**Crystals of space group Immm: mean nearest-neighbour distance and lattice parameter b**

We calculated the mean nearest-neighbour distance and lattice parameter b of 19 crystals of space group Immm. The method was EAM, and the program was LAMMPS. The column for mean atomic mass needs no calculation. The formula of each crystal determines it.

```json
[
  {"crystal": "Ta2WMo", "mean nearest-neighbour distance (Å)": 2.7885, "mean atomic mass (u)": 160.42, "b (Å)": 4.5526},
  {"crystal": "Ni2Pd", "mean nearest-neighbour distance (Å)": 2.5617, "mean atomic mass (u)": 74.60, "b (Å)": 3.5994},
  {"crystal": "AgAu4", "mean nearest-neighbour distance (Å)": 2.8473, "mean atomic mass (u)": 179.15, "b (Å)": 4.0937},
  {"crystal": "FeCo5NiPt", "mean nearest-neighbour distance (Å)": 2.5202, "mean atomic mass (u)": 75.54, "b (Å)": 5.0436},
  {"crystal": "AlCo3", "mean nearest-neighbour distance (Å)": 2.4687, "mean atomic mass (u)": 50.95, "b (Å)": 4.1182},
  {"crystal": "Co5NiPt2", "mean nearest-neighbour distance (Å)": 2.5516, "mean atomic mass (u)": 92.94, "b (Å)": 5.1552},
  {"crystal": "Cu2Pt", "mean nearest-neighbour distance (Å)": 2.5471, "mean atomic mass (u)": 107.39, "b (Å)": 3.6752},
  {"crystal": "Ag4Pt", "mean nearest-neighbour distance (Å)": 2.8043, "mean atomic mass (u)": 125.31, "b (Å)": 4.0001},
  {"crystal": "Co2Pd", "mean nearest-neighbour distance (Å)": 2.5734, "mean atomic mass (u)": 74.76, "b (Å)": 3.6230},
  {"crystal": "Ni2Pt", "mean nearest-neighbour distance (Å)": 2.5201, "mean atomic mass (u)": 104.16, "b (Å)": 3.5643},
  {"crystal": "AgAu2", "mean nearest-neighbour distance (Å)": 2.8514, "mean atomic mass (u)": 167.27, "b (Å)": 4.0838},
  {"crystal": "AlMo3", "mean nearest-neighbour distance (Å)": 2.7213, "mean atomic mass (u)": 78.71, "b (Å)": 4.5452},
  {"crystal": "AlW3", "mean nearest-neighbour distance (Å)": 2.7409, "mean atomic mass (u)": 144.63, "b (Å)": 4.5977},
  {"crystal": "Ag2Pd", "mean nearest-neighbour distance (Å)": 2.8173, "mean atomic mass (u)": 107.39, "b (Å)": 4.0133},
  {"crystal": "FeCoNi5Pt", "mean nearest-neighbour distance (Å)": 2.5043, "mean atomic mass (u)": 75.42, "b (Å)": 5.0118},
  {"crystal": "Au4Pt", "mean nearest-neighbour distance (Å)": 2.8317, "mean atomic mass (u)": 196.59, "b (Å)": 3.9378},
  {"crystal": "W3Mo", "mean nearest-neighbour distance (Å)": 2.7378, "mean atomic mass (u)": 161.87, "b (Å)": 4.4804},
  {"crystal": "AuPd2", "mean nearest-neighbour distance (Å)": 2.7913, "mean atomic mass (u)": 136.60, "b (Å)": 3.9527},
  {"crystal": "CoNi5Pt2", "mean nearest-neighbour distance (Å)": 2.5315, "mean atomic mass (u)": 92.82, "b (Å)": 5.1134}
]
```

No clear trend links the mean nearest-neighbour distance to the lattice parameter b here. In mean nearest-neighbour distance, Ni2Pt and CoNi5Pt2 are almost the same, with 2.5201 Å and 2.5315 Å. In lattice parameter b, they differ markedly, with 3.5643 Å and 5.1134 Å. Averaged over the 4 crystals that contain palladium, the lattice parameter b is 3.7971 Å. Averaged over the rest, it is 4.3982 Å. The lattice parameter b of Co5NiPt2 is the largest in this set, at 5.1552 Å. At the other end, Ni2Pt has a lattice parameter b of 3.5643 Å.